**A table of point defects in crystals that contain niobium and their maximum atomic spin moment and gap between filled and empty levels**

The table below lists the maximum atomic spin moment and gap between filled and empty levels of 8 point defects in crystals that contain niobium. All values were calculated with LAK in VASP. Before these calculations, the crystal structures had been relaxed with a different method, r2SCAN.

| crystal | crystal structure | defect | max. spin moment of an atom (μB) | gap between filled and empty levels (eV) |
|---|---|---|---|---|
| Li4Nb3Mn3Te2O16 | Cm | Mn-on-Li antisite (site 4 of 4), cell of 28 atoms | 4.5 | 0.406 |
| YNbO4 | P2/c | Cu interstitial, cell of 25 atoms | 0.8 | 0.383 |
| TiNbSbO6 | P-1 | 4.17% N | 0.6 | 1.565 |
| Ta3NbO10 | Cm | 10% N | 0.6 | 1.730 |
| K3NbO8 | I-42m | 16.7% Ca | 0.4 | 0.000 |
| Ba3MgNb2O9 | P-3m1 | Ba vacancy (site 1 of 2), cell of 29 atoms | 0.4 | 0.000 |
| LiNbO2 | P6_3/mmc | B-doped, cell of 32 atoms | 0.3 | 0.000 |
| Ta2Nb2AsP3 | Cm | Ta vacancy (next to 6 P), cell of 23 atoms | 0.2 | 0.000 |

As a general tendency, the maximum atomic spin moment is larger where the gap between filled and empty levels is larger. The trend is not followed by Ta3NbO10 with 10% N and the Mn-on-Li antisite in Li4Nb3Mn3Te2O16. The gap between filled and empty levels of Ta3NbO10 with 10% N is larger (1.730 eV, against 0.406 eV for the Mn-on-Li antisite in Li4Nb3Mn3Te2O16), while the maximum atomic spin moment of Ta3NbO10 with 10% N, at 0.6 μB, is smaller than the 4.5 μB of the Mn-on-Li antisite in Li4Nb3Mn3Te2O16.